### Data brief: effective electron mass and mean nearest-neighbour distance of crystals of three elements

Using rVV10 in Quantum ESPRESSO 7.5, the effective electron mass and mean nearest-neighbour distance were calculated for 10 crystals of three elements, and the results are tabulated below.

| crystal | structure | electron mass (mₑ) | mean nearest-neighbour distance (Å) |
|---|---|---|---|
| HfPtSi | half-Heusler | 1.05 | 2.66 |
| ZnPb2F6 | I4/mmm | 0.83 | 2.24 |
| AlBN2 | P-6m2 | 0.82 | 1.67 |
| Rb2CaH4 | I4/mmm | 0.75 | 2.42 |
| Mo2Se3S | P-3m1 | 0.68 | 2.53 |
| NaYF4 | R-3m | 0.55 | 2.27 |
| WMoTe4 | P-6m2 | 0.50 | 2.78 |
| Sc2Ge2Te5 | P-3m1 | 0.49 | 2.96 |
| KTaO3 | cubic perovskite | 0.41 | 2.18 |
| SiGeP2 | P3m1 | 0.36 | 2.33 |

In this table the mean nearest-neighbour distance and the effective electron mass show no clear relation. The largest effective electron mass belongs to HfPtSi and the smallest effective electron mass to SiGeP2. With mean nearest-neighbour distance values of 2.24 Å and 2.27 Å, ZnPb2F6 and NaYF4 are nearly matched, while their effective electron mass values of 0.83 mₑ and 0.55 mₑ are not.